### Carbon-doped crystals: change in volume per atom, distance to the site's neighbours and maximum gap near the Fermi level

For 11 carbon-doped crystals, the change in volume per atom, distance to the site's neighbours and maximum gap near the Fermi level were calculated with GFN1-xTB, using tblite 0.8.0. The values are given in the table below.

\begin{tabular}{lrrrrr}
\hline
crystal & crystal structure & defect & change in volume (\%) & mean distance to neighbours (Å) & max. gap near the Fermi level (eV) \\
\hline
Si2Ge & P-3m1 & C-doped, cell of 24 atoms & -4.93 & 2.12 & 0.229 \\
Si3Ge & R3m & C-doped, +1.5\% biaxial strain in the (0001) plane, cell of 28 atoms & -2.78 & 2.04 & 0.368 \\
B6PN5 & R3 & C-doped, cell of 48 atoms & 0.37 & 1.61 & 5.990 \\
B6AsP5 & Cm & C-doped, cell of 36 atoms & -3.18 & 1.69 & 1.858 \\
Si5PbN8 & R-3m & C-doped, cell of 28 atoms & 0.99 & 1.99 & 1.484 \\
B2PN & P-4m2 & C-doped, cell of 32 atoms & -4.21 & 1.63 & 2.787 \\
BN & wurtzite & C-doped, cell of 36 atoms & 0.76 & 1.58 & 9.395 \\
Si4Ge5Sn & Cm & C-doped, cell of 30 atoms & -4.96 & 2.07 & 0.336 \\
SiGe & P3m1 & C-doped, cell of 54 atoms & -2.17 & 2.15 & 0.302 \\
Si & R-3m & C-doped, +1\% biaxial strain in the (111) plane, cell of 32 atoms & -2.10 & 2.05 & 0.336 \\
AlB5N6 & Cm & C-doped, cell of 48 atoms & 0.46 & 1.62 & 3.445 \\
\hline
\end{tabular}

The largest maximum gap near the Fermi level in the table is found for C-doped BN (9.395 eV), the smallest for C-doped Si2Ge (0.229 eV). For most entries, a larger maximum gap near the Fermi level is accompanied by a smaller distance to the site's neighbours. C-doped SiGe and C-doped Si2Ge run against this tendency. Although C-doped SiGe has the larger maximum gap near the Fermi level (0.302 eV, compared with 0.229 eV for C-doped Si2Ge), its distance to the site's neighbours of 2.15 Å is larger than the 2.12 Å of C-doped Si2Ge. Taken together, the 5 crystals that contain boron give a mean maximum gap near the Fermi level of 4.695 eV, the remaining ones a mean of 0.509 eV.